The table below lists the longitudinal speed of sound, Debye temperature, Young's modulus and density of 12 crystals of four elements, all calculated with MACE-MPA-0 in MACE 0.3.16.

| crystal | structure | longitudinal speed of sound (km/s) | elastic Debye temperature (K) | Young's modulus (GPa) | density (g/cm³) |
|---|---|---|---|---|---|
| MnFeNiCu | Pmmm | 5.612 | 446.9 | 196.4 | 8.032 |
| CsTlIBr2 | P4/mmm | 2.244 | 102.4 | 14.8 | 4.692 |
| Nb2NiIrSi2 | R-3m | 4.769 | 293.2 | 111.8 | 8.319 |
| BaSc2Si2O8 | P-3c1 | 5.689 | 368.9 | 66.3 | 3.068 |
| KHgAs3O6 | R3 | 2.582 | 125.4 | 12.0 | 4.129 |
| Fe2Ni2PdPt3 | Pmmm | 4.814 | 349.4 | 230.6 | 13.916 |
| La2ScAlO6 | P4/mmm | 7.197 | 591.3 | 257.9 | 6.022 |
| GdY3Ni4Sb4 | P-43m | 4.822 | 325.5 | 138.6 | 7.303 |
| V4GeSnC4 | P3m1 | 5.625 | 335.2 | 85.6 | 5.496 |
| CoNiSiGe | P2_1 | 6.026 | 448.7 | 191.3 | 7.721 |
| Cu6BiSbTe8 | Amm2 | 2.984 | 137.3 | 27.1 | 6.167 |
| TiSiSnO6 | P1 | 3.610 | 272.5 | 35.3 | 3.189 |

With 13.916 g/cm³, Fe2Ni2PdPt3 shows the highest density of the set, whereas BaSc2Si2O8, at 3.068 g/cm³, shows the lowest density. On the whole, a higher density goes with a higher Young's modulus in this table. For Nb2NiIrSi2 and La2ScAlO6 the tendency does not hold. With 8.319 g/cm³, the density of Nb2NiIrSi2 is higher than the 6.022 g/cm³ of La2ScAlO6, yet its Young's modulus, 111.8 GPa, is lower than 257.9 GPa. In the comparison of CsTlIBr2 with BaSc2Si2O8, the tendency is broken once more. Here CsTlIBr2 has the higher density of the two, at 4.692 g/cm³ against 3.068 g/cm³, whereas its Young's modulus of 14.8 GPa is lower than the 66.3 GPa of BaSc2Si2O8. Averaged over the 5 crystals that contain nickel, the density is 9.058 g/cm³. For the remaining crystals the mean is 4.680 g/cm³.